Minimum direct gaps for a set of crystals that contain oxygen

Calculations with HSE06@PBE in GPAW were carried out for 16 crystals that contain oxygen. The table gives the resulting minimum direct gaps. The structures used here are those obtained from a relaxation with r2SCAN. The mean atomic mass is derived from the formula alone and does not come from the calculations.

| crystal | structure | mean atomic mass (u) | minimum direct gap (eV) |
|---|---|---|---|
| Cs2TaNbO6 | Pmm2 | 63.6 | 4.283 |
| Pb2O3 | P2_1/c | 92.5 | 2.115 |
| Mg4Ta2O9 | P-3c1 | 40.2 | 6.166 |
| Cs2O | Pnma | 93.9 | 3.110 |
| SnSiO4 | I-4 | 35.1 | 5.401 |
| NaNbO3 | R3c | 32.8 | 4.784 |
| Zr3SiO8 | P-43m | 35.8 | 5.968 |
| BaLaAlO4 | I4mm | 52.5 | 4.718 |
| CaZr2PbO6 | I-42m | 52.6 | 4.549 |
| Li2TaNbO6 | C2 | 38.4 | 5.759 |
| NaBiO3 | R-3c | 56.0 | 1.311 |
| PbTeO3 | P2_1/m | 76.6 | 3.466 |
| LaBi3O8 | Cm | 74.5 | 2.301 |
| KAs4IO6 | P6/mmm | 46.8 | 4.076 |
| CdGe2SnO7 | C2 | 44.4 | 3.843 |
| Sr2TaInO6 | P2_1/c | 56.7 | 6.125 |

There is a general tendency for the minimum direct gap to be smaller in crystals whose mean atomic mass is higher. The tendency does not hold for Sr2TaInO6 and CdGe2SnO7. Although the mean atomic mass of Sr2TaInO6 is higher (56.7 u, compared with 44.4 u), its minimum direct gap of 6.125 eV is larger than the 3.843 eV of CdGe2SnO7.

For NaBiO3 and Sr2TaInO6 the mean atomic mass is 56.0 u and 56.7 u, nearly equal, whereas the minimum direct gap is clearly different, 1.311 eV and 6.125 eV. Averaged over the 4 crystals that contain tantalum, the minimum direct gap is 5.583 eV. For the others the average is 3.804 eV.